## Mean nearest-neighbour distance and band gap in crystals of four elements

Calculations with PBE0+SOC in the unnamed code gave the mean nearest-neighbour distance and band gap of 10 crystals of four elements. The table shows the results. The column for mean atomic mass does not come from the calculations. It is taken from the formula.

| crystal | mean atomic mass (u) | mean nearest-neighbour distance (Å) | band gap (eV) |
|---|---|---|---|
| NaLuRhSb (F-43m) | 106 | 2.9051 | 0.8 |
| AlGaIn2Sb4 (R3m) | 102 | 2.7051 | 0.8 |
| LiLuRhSb (F-43m) | 102 | 2.8239 | 1.5 |
| AlGaIn2As4 (R3m) | 78 | 2.5028 | 1.3 |
| Zn3Cd2SeS4 (I-4m2) | 63 | 2.4265 | 2.9 |
| AlGaIn2P4 (R3m) | 56 | 2.4109 | 2.4 |
| TiZn2PbO6 (R3) | 48 | 1.9598 | 4.2 |
| AlGaIn2N4 (R3m) | 48 | 1.9691 | 2.3 |
| HfTiZn2O6 (R3) | 45 | 1.9558 | 5.6 |
| TiZn2GeO6 (R3) | 35 | 1.8924 | 5.2 |

There is a trend between the mean atomic mass and the mean nearest-neighbour distance. Crystals with a higher mean atomic mass mostly show a larger mean nearest-neighbour distance. Of all crystals here, NaLuRhSb has the largest mean nearest-neighbour distance, with 2.9051 Å. At the other end is TiZn2GeO6, with 1.8924 Å.